### Mean nearest-neighbour distance and density for a set of crystals of space group P2/m that contain platinum

The values below are calculated, not measured. They give the mean nearest-neighbour distance and density of 10 crystals of space group P2/m that contain platinum, from EAM runs in LAMMPS. The mean atomic mass needs no calculation. The formula fixes it.

\begin{tabular}{lrrr}
\hline
crystal & mean nearest-neighbour distance (Å) & density (g/cm³) & mean atomic mass (u) \\
\hline
AgAu2Pt & 2.7929 & 17.80 & 174.2 \\
Au2PdPt & 2.7878 & 18.25 & 173.9 \\
Fe3CoPt8 & 2.6357 & 18.22 & 148.9 \\
Ag3Pt & 2.7519 & 13.10 & 129.7 \\
CoCuPt2 & 2.6146 & 16.55 & 128.2 \\
CoPd2Pt & 2.6848 & 14.00 & 116.7 \\
Ni2Pt & 2.5076 & 14.59 & 104.2 \\
Co2Ni4PdPt & 2.5446 & 11.44 & 81.8 \\
Fe2Ni8PdPt & 2.4847 & 10.63 & 73.6 \\
Co4Ni8PdPt & 2.4964 & 10.28 & 71.9 \\
\hline
\end{tabular}

Of all crystals here, AgAu2Pt has the largest mean nearest-neighbour distance. Its value is 2.7929 Å. The smallest mean nearest-neighbour distance belongs to Fe2Ni8PdPt, with 2.4847 Å. The mean nearest-neighbour distance and the mean atomic mass tend to rise together. A larger mean nearest-neighbour distance usually comes with a higher mean atomic mass. Fe3CoPt8 and Ag3Pt are a counterexample. With 2.7519 Å against 2.6357 Å, Ag3Pt has the larger mean nearest-neighbour distance. But its mean atomic mass is lower: 129.7 u, against 148.9 u for Fe3CoPt8.